Results for crystals of space group Fm-3m: density of states near the Fermi level and density

The 9 crystals of space group Fm-3m in the following table were each treated with r2SCAN in GPAW, and the table shows the calculated density of states near the Fermi level and density.

```
crystal    DOS within 0.2 eV of the Fermi level (states/eV per atom)  density (g/cm³)
Ba2TiTaO6                                                        0.2             7.44
Li3Pb                                                            0.3             5.08
Li3Hg                                                            0.4             5.26
Zn6Mo                                                            0.6             7.32
Ca3In                                                            0.7             3.00
Ca3Ga                                                            0.7             2.60
Ca3Al                                                            0.7             1.95
Rb2PbClF6                                                        0.9             4.00
LiPt7                                                            1.1            19.11
```

The density of states near the Fermi level ranges from 0.2 states/eV per atom for Ba2TiTaO6 to 1.1 states/eV per atom for LiPt7. In this table there is no clear relation between the density and the density of states near the Fermi level.